# A look at crystals that contain nitrogen through their formation energy and mean nearest-neighbour distance

For 8 crystals that contain nitrogen, we calculated the formation energy and mean nearest-neighbour distance with LDA, using SIESTA. The results are collected in the table that follows.

| crystal | structure | formation energy (eV/atom) | mean nearest-neighbour distance (Å) |
|---|---|---|---|
| YAl2GaN4 | Cm | -1.563 | 1.93 |
| TaMoN | P3m1 | -0.871 | 2.11 |
| Nb3CN2 | P-6m2 | -1.311 | 2.21 |
| ZrInN2 | P4/nmm | -1.219 | 2.27 |
| Ti4CN | P2/c | -1.236 | 2.05 |
| ScGaN2 | P-3m1 | -1.559 | 2.15 |
| Pd2NCl | P-4m2 | -0.167 | 2.10 |
| Al4AsPN2 | Imm2 | 0.082 | 2.09 |

The formation energy ranges from -1.563 eV/atom for YAl2GaN4 up to 0.082 eV/atom for Al4AsPN2. Among these crystals, no consistent link between the formation energy and the mean nearest-neighbour distance stands out.